Below are band gaps of 8 crystals that contain germanium, calculated with TASK using GPAW. The calculations start from structures already relaxed with PBEsol. Mean atomic masses come straight from the formulas, not from the calculations.

```
crystal           structure  band gap (eV)  mean atomic mass (u)
SiGeSn2O8              Pmmm            2.6                 38.84
Cs2GeI6               Fm-3m            0.0                122.21
Zr2SiGeO8               I-4            5.4                 34.26
Si2Ge3Sn               Imm2            0.8                 65.46
Si4GeSn                Imm2            0.7                 50.61
Si5Ge                  P3m1            1.0                 35.51
ZrGe3O8                P2/m            2.7                 36.43
HfGeO3     cubic perovskite            2.3                 59.82
```

On the whole, mean atomic mass runs against band gap: where the band gap is larger, the mean atomic mass tends to be lower. The trend does not hold for SiGeSn2O8 and Si5Ge. Although the band gap of SiGeSn2O8 is larger (2.6 eV versus 1.0 eV), its mean atomic mass is higher (38.84 u versus 35.51 u). The mean band gap is 3.2 eV among the 4 crystals that contain oxygen and 0.6 eV among the others.